**Calculated Fermi velocity and density of states near the Fermi level of elemental crystals**

The table below lists the Fermi velocity and density of states near the Fermi level of 13 elemental crystals, all of which I calculated with WC+SOC in FLEUR. Before these calculations, I had relaxed the crystal structures with r2SCAN.

| crystal | mean Fermi velocity (×10⁵ m/s) | DOS within 0.2 eV of the Fermi level (states/eV per atom) |
|---|---|---|
| In (I4/mmm) | 14.9 | 0.433 |
| Hf (hcp) | 3.3 | 0.865 |
| Ag (P6_3/mmc) | 13.4 | 0.280 |
| Cu (fcc) | 10.8 | 0.301 |
| Pd (fcc) | 2.8 | 2.221 |
| Ti (hcp) | 2.5 | 1.168 |
| Ag (hcp) | 13.0 | 0.292 |
| Zr (hcp) | 2.8 | 1.136 |
| Au (fcc) | 12.7 | 0.301 |
| In (fcc) | 14.1 | 0.457 |
| Ag (fcc) | 14.0 | 0.269 |
| Mg (hcp) | 10.3 | 0.377 |
| Sn (I4_1/amd) | 12.2 | 0.488 |

When I compared the density of states near the Fermi level with the Fermi velocity, a higher density of states near the Fermi level was most of the time linked to a lower Fermi velocity. An example that breaks the pattern is In (I4/mmm) compared with Ag (hcp). Its density of states near the Fermi level (0.433 states/eV per atom) is higher than that of Ag (hcp) (0.292 states/eV per atom), and still its Fermi velocity (14.9 ×10⁵ m/s) is higher than the 13.0 ×10⁵ m/s of Ag (hcp). Of all the crystals in the table, In (I4/mmm) has the highest Fermi velocity (14.9 ×10⁵ m/s) and Ti the lowest (2.5 ×10⁵ m/s). Averaged over the 3 crystals that contain silver, the Fermi velocity is 13.5 ×10⁵ m/s. For the remaining crystals the average is 8.6 ×10⁵ m/s.